### Calculated electron affinity, minimum direct gap and ionisation energy for films that contain gallium

The electron affinity, minimum direct gap and ionisation energy of 20 films that contain gallium were calculated with PBE0@PBE in GPAW and are gathered in the table that follows. All structures were first relaxed with PBE, and the properties were then calculated on those geometries.

| crystal | crystal structure | film | electron affinity (eV) | minimum direct gap (eV) | ionisation energy (eV) |
|---|---|---|---|---|---|
| Ga5Sb3P2(110) | – | 11 Å, P at the surface | 4.1 | 1.300 | 5.4 |
| Al4GaAs2P3(100) | Imm2 | 7.9 Å | 3.7 | 2.687 | 6.3 |
| AlGa4As5(010) | Cm | 4.1 Å | 3.1 | 3.107 | 6.1 |
| Na2LiGaAs2(110) | Cmce | 4.6 Å | 2.5 | 2.397 | 4.6 |
| AlGaInP3(010) | Cm | 4.0 Å | 3.0 | 3.588 | 6.5 |
| AlGaB2N4(11-20) | P3m1 | 7.2 Å | 2.2 | 4.062 | 6.3 |
| AlGa2InP4(010) | Cm | 9.9 Å | 3.8 | 2.768 | 6.2 |
| AlGaWO6(100) | P-42_1m | 6.9 Å | 4.8 | 4.654 | 9.4 |
| Ga2O3(0001) | R-3c | 9.1 Å | 3.6 | 5.058 | 8.6 |
| Al3Ga2As5(100) | – | 8 Å, As at the surface | 3.5 | 2.443 | 6.0 |
| AlGa2P2N(100) | Imm2 | 5.5 Å | 4.2 | 1.786 | 5.9 |
| AlGa3InP5(100) | – | 9 Å, In at the surface | 2.6 | 2.706 | 5.2 |
| NaGaSe2(101) | I4/mcm | 4.9 Å | 2.0 | 3.438 | 5.4 |
| GaP(10-10) | wurtzite | 13.5 Å | 3.3 | 2.903 | 6.0 |
| Al5Ga5Sb4As6(11-20) | – | 10 Å, Sb at the surface | 3.7 | 1.847 | 5.3 |
| AlGa4P5(100) | Imm2 | 7.8 Å | 3.6 | 2.689 | 6.2 |
| Ga3In2P5(100) | Imm2 | 4.0 Å | 3.2 | 3.201 | 6.4 |
| Al2Ga3As5(100) | Imm2 | 4.1 Å | 3.1 | 3.074 | 6.2 |
| AlGa2P3(010) | Imm2 | 11.7 Å | 3.8 | 3.187 | 6.3 |
| AlGa2As2P(11-20) | P3m1 | 6.0 Å | 4.3 | 1.947 | 6.0 |

On the whole, the minimum direct gap follows the ionisation energy. Where the ionisation energy is higher, the minimum direct gap is usually larger too. Among the crystals that break the pattern are Al4GaAs2P3(100) and NaGaSe2(101), where a higher ionisation energy for Al4GaAs2P3(100) (6.3 eV against 5.4 eV) goes with a smaller minimum direct gap (2.687 eV against 3.438 eV). Although NaGaSe2(101) and Al5Ga5Sb4As6(11-20) are almost equal in ionisation energy (5.4 eV and 5.3 eV), they differ markedly in minimum direct gap (3.438 eV and 1.847 eV).